Films that contain germanium: calculated mean nearest-neighbour distance and surface energy

This table collects our LDA results for the mean nearest-neighbour distance and surface energy of 12 films that contain germanium. We run all calculations in SIESTA.

```
crystal         crystal structure    film  mean nearest-neighbour distance (Å)  surface energy (J/m²)
GeSnSb2(11-20)                R3m   7.3 Å                               2.7151                    0.4
AuGe2(311)               fluorite   5.6 Å                               2.5316                    0.9
NiPtGe2(010)               P2_1/m   3.6 Å                               2.4041                    1.5
NiGe(100)                    Pnma  10.6 Å                               2.3314                    2.3
MgGeAs2(110)                I-42d   8.4 Å                               2.4477                    0.8
BeGeAs2(11-20)                R3m   5.7 Å                               2.2656                    1.0
VGe2Sb(11-20)                 R3m   5.5 Å                               2.5023                    0.8
CaSiGe(11-20)                 R3m   7.8 Å                               2.5730                    1.1
CrGeTe2(001)                 Pnnm   6.1 Å                               2.7824                    0.7
GeO2(100)                  rutile   4.5 Å                               1.8287                    1.3
GeTe(11-20)                   R3m  12.7 Å                               2.7981                    0.4
Li2ZnGe(110)                F-43m   6.5 Å                               2.5383                    1.1
```

As a tendency, the table pairs a larger mean nearest-neighbour distance with a lower surface energy. CaSiGe(11-20) and MgGeAs2(110) go against this tendency. The mean nearest-neighbour distance of CaSiGe(11-20) is larger (2.5730 Å against 2.4477 Å), yet its surface energy is higher (1.1 J/m² against 0.8 J/m²). Likewise, NiPtGe2(010) shows the larger mean nearest-neighbour distance (2.4041 Å, compared with 2.2656 Å for BeGeAs2(11-20)), while its surface energy is higher: 1.5 J/m² against 1.0 J/m² for BeGeAs2(11-20). GeTe(11-20) has the largest mean nearest-neighbour distance in the table, 2.7981 Å, and GeO2(100) has the smallest mean nearest-neighbour distance, 1.8287 Å.